This table holds the transverse speed of sound, longitudinal speed of sound and mean nearest-neighbour distance of 9 crystals of two elements. The numbers come from PBEsol calculations run in VASP 6.6.1.

```
crystal,structure,transverse speed of sound (km/s),longitudinal speed of sound (km/s),mean nearest-neighbour distance (Å)
Ba2Si,Pnma,1.688,3.053,3.289
PtSn,CsCl type,0.602,3.251,2.880
ZnTe,NiAs type,1.338,3.394,2.839
Ta2Ag3,I4/mmm,1.908,4.128,2.822
Li3In2,R-3m,2.309,3.834,2.817
NiAg3,Cu3Au type,1.881,4.212,2.770
InAs,Pa-3,2.079,3.836,2.625
Si5Ge,P3m1,4.577,7.685,2.358
MgF2,rutile,4.051,7.344,1.984
```

Compare the mean nearest-neighbour distance and longitudinal speed of sound columns. Mostly, where the mean nearest-neighbour distance is larger, the longitudinal speed of sound is lower. Take Ta2Ag3 and Li3In2. The mean nearest-neighbour distance of Ta2Ag3 is larger (2.822 Å vs. 2.817 Å), but its longitudinal speed of sound is higher (4.128 km/s vs. 3.834 km/s). This goes against the trend.